The table lists the electronic permittivity and minimum direct gap of 11 crystals that contain oxygen, calculated with SOGGA in VASP 6.6.1.

| crystal | structure | electronic relative permittivity | minimum direct gap (eV) |
|---|---|---|---|
| RbTaO3 | cubic perovskite | 5.844 | 2.457 |
| LiTaO3 | cubic perovskite | 5.319 | 3.054 |
| BaTiO3 | R-3 | 5.012 | 3.608 |
| SrTiO3 | R-3 | 4.725 | 3.725 |
| GeO2 | rutile | 4.384 | 1.647 |
| MgTiO3 | R-3 | 4.764 | 3.624 |
| BaTiO3 | P4mm | 6.398 | 2.129 |
| LaLuO3 | P-6m2 | 3.764 | 1.975 |
| TaAgO3 | cubic perovskite | 6.783 | 2.132 |
| LaScO3 | P-6m2 | 4.029 | 1.902 |
| LiNbO2 | P6_3/mmc | 8.529 | 1.675 |

LiNbO2 has the highest electronic permittivity in the table, 8.529. The lowest is that of LaLuO3, 3.764. The minimum direct gap does not follow the electronic permittivity in any consistent way here.